For 10 crystals that contain oxygen, the volume per atom, elastic constant C11, bulk modulus and density were calculated with SevenNet-0 in SevenNet and collected in the table below.

```
crystal        structure  volume per atom (Å³)  C11 (GPa)  bulk modulus (GPa)  density (g/cm³)
KLaO2           P6_3/mmc                 22.28     139.55                87.0             3.91
Ti2Sb2O7           Fd-3m                 12.26     271.04               167.0             5.56
TiNbPb2O6         P4/mmm                 13.27     256.44               167.2             8.15
MgZnCd2O4           P3m1                 14.60     134.47               101.7             5.38
Hf2GeO6            P-3m1                 10.41     321.06               208.8             9.32
In2Cd3O6             R3m                 15.60     148.13               110.1             6.42
Sc2O3                R-3                 12.58     285.55               136.9             3.64
Ba2Ca2Zn3HgO8     P4/mmm                 15.65     150.91                76.4             5.83
MgCdCu2O4           P3m1                 12.61     126.87               115.9             5.40
Nb2CO              P-6m2                 11.44     290.45               243.4             7.76
```

No crystal in the table exceeded Nb2CO in bulk modulus, which came to 243.4 GPa, and none fell below Ba2Ca2Zn3HgO8, at 76.4 GPa. Crystals with a larger volume per atom tended to have a lower bulk modulus. The tendency did not hold for TiNbPb2O6 and Sc2O3. With a larger volume per atom (13.27 Å³ against 12.58 Å³), TiNbPb2O6 nevertheless had the higher bulk modulus of the two (167.2 GPa against 136.9 GPa).